### Table of maximum atomic spin moments for crystals of space group P2/m

The table lists the maximum atomic spin moments of 8 crystals of space group P2/m, calculated with LDA in Quantum ESPRESSO 7.5. All calculations use structures relaxed earlier with PBEsol. Unlike the other columns, the mean atomic mass needs no calculation beyond the formula.

\begin{tabular}{lrr}
\hline
crystal & max. spin moment of an atom (μB) & mean atomic mass (u) \\
\hline
Li2FeCoO4 & 0.94 & 24.08 \\
V3WO8 & 0.98 & 38.72 \\
MnCoP4 & 0.36 & 39.63 \\
Cr2CuS4 & 2.34 & 42.25 \\
MnCoAs2P2 & 0.49 & 54.28 \\
FeCo2Ni & 2.49 & 58.10 \\
FeNiPdPt & 2.96 & 104.01 \\
FeNiPt2 & 2.96 & 126.17 \\
\hline
\end{tabular}

Mean maximum atomic spin moment: 2.80 μB for the 3 crystals that contain nickel, 1.02 μB for the rest. Maximum atomic spin moment and mean atomic mass tend to rise together in this table. Li2FeCoO4 goes against this: its maximum atomic spin moment is larger than that of MnCoP4 (0.94 μB against 0.36 μB), yet its mean atomic mass is lower (24.08 u against 39.63 u).